Table of electron affinity, minimum direct gap and ionisation energy: films that contain caesium

This table holds the electron affinity, minimum direct gap and ionisation energy of 6 films that contain caesium. All values were computed in Quantum ESPRESSO at the LDA level. These values rest on structures relaxed earlier with r2SCAN.

```
crystal        crystal structure    film  electron affinity (eV)  minimum direct gap (eV)  ionisation energy (eV)
CsClO3(11-20)                R3m  12.7 Å                     1.4                     5.24                    6.60
CsCSN(100)                  Pnma  15.9 Å                     1.7                     4.08                    5.73
CsCN(010)                   Amm2  11.5 Å                     1.7                     4.64                    5.93
Cs2O(11-20)                 R-3m   6.2 Å                     2.0                     0.75                    2.69
CsICl2(10-10)               R-3m   7.2 Å                     4.0                     2.06                    6.08
Cs2ZrI6(111)               Fm-3m  20.0 Å                     4.0                     1.78                    5.79
```

As a tendency, the crystals with the larger electron affinities are those with the smaller minimum direct gaps, with some exceptions. Compare CsICl2(10-10) and Cs2O(11-20): the electron affinity is 4.0 eV for CsICl2(10-10) and 2.0 eV for Cs2O(11-20), while the minimum direct gap is 2.06 eV and 0.75 eV. So here the larger electron affinity goes with the larger minimum direct gap.